For 16 crystals of space group Cmmm that contain silicon, the volume per atom and density were calculated with PBE using SIESTA, and the results are collected below. The column for the mean atomic mass is taken from the formula rather than from the calculations.

```
crystal     volume per atom (Å³)  mean atomic mass (u)  density (g/cm³)
SiGeO4                     9.016                 27.45            5.056
Si2SnCO8                   9.387                 26.24            4.642
HfSiO4                    10.433                 45.10            7.178
SnSiO4                    10.437                 35.13            5.589
Zr2SiGeO8                 11.097                 34.26            5.127
Hf3SiO8                   11.549                 57.63            8.286
HfSiSn2O8                 11.558                 47.67            6.848
VSi                       13.096                 39.51            5.010
CoNi3Si8                  13.282                 38.31            4.789
VCo3Si8                   13.695                 37.70            4.571
Ni3RuSi8                  13.991                 41.82            4.963
NbWSi4                    14.245                 64.85            7.559
Ti6TaNbSi8                15.097                 49.11            5.401
TiTaSi2                   15.407                 71.25            7.679
ZrHfTi6Si8                15.521                 48.85            5.226
ZrSi                      18.316                 59.65            5.408
```

The volume per atom ranges from 9.016 Å³ for SiGeO4 up to 18.316 Å³ for ZrSi. The volume per atom mostly rises along with the mean atomic mass. It does not hold for Hf3SiO8 and Ni3RuSi8. Here the crystal with the higher mean atomic mass, Hf3SiO8 (57.63 u against 41.82 u), is also the one whose volume per atom is smaller (11.549 Å³ against 13.991 Å³). Likewise, HfSiO4 does not follow the pattern relative to VCo3Si8. Its mean atomic mass is higher (45.10 u, compared with 37.70 u for VCo3Si8), and yet its volume per atom of 10.433 Å³ is smaller than the value of 13.695 Å³ for VCo3Si8.

PBE usually gives volumes slightly larger than measured, and so densities slightly too low.